Using UPET 0.3.1 with PET-OMat-S, we computed the shear modulus, mean nearest-neighbour distance, elastic constant C13 and maximum zone-centre phonon frequency without LO shift of 14 crystals that contain lead, and the table reports the results.

```
crystal,shear modulus (GPa),mean nearest-neighbour distance (Å),C13 (GPa),"max. phonon at Γ, no LO shift (cm⁻¹)"
BaFe2PbO6 (P4/mmm),69.16,2.14,89,474
CaFe2PbO6 (P4/mmm),76.20,2.09,87,543
ZrFe2PbO6 (R3),53.19,2.06,74,621
Si8PbC (R3m),26.39,2.26,63,730
LiPbBO4 (I-4),33.82,1.65,54,875
YSn2Pb (P4/mmm),16.62,3.37,42,132
Si3Ge4Pb (P3m1),29.30,2.47,41,447
MgPb2SeS2 (P-3m1),29.57,2.87,38,237
Pb5SeS4 (R-3m),25.63,3.02,38,222
YScPb (I4/mmm),33.10,3.14,37,202
La5Pb3Br (P6_3/mcm),25.49,3.29,31,154
GePb2 (P-3m1),11.30,2.78,23,164
Li4InAuPb2 (R-3m),15.22,2.84,21,313
CaMnPb2 (I4/mmm),8.11,3.09,20,173
```

The elastic constant C13 ranges from 20 GPa for CaMnPb2 to 89 GPa for BaFe2PbO6. A higher shear modulus is mostly accompanied by a higher elastic constant C13 in this set, though not in every case.

YScPb runs against this trend. Its shear modulus is higher than that of YSn2Pb (33.10 GPa against 16.62 GPa), yet its elastic constant C13 is lower (37 GPa against 42 GPa). MgPb2SeS2 and Si8PbC also depart from the trend. Although MgPb2SeS2 has the higher shear modulus of the two, 29.57 GPa compared with 26.39 GPa, its elastic constant C13 is lower, 38 GPa against 63 GPa. Taking only the 3 crystals that contain iron, the mean elastic constant C13 comes to 83 GPa. Over all other entries it is 37 GPa.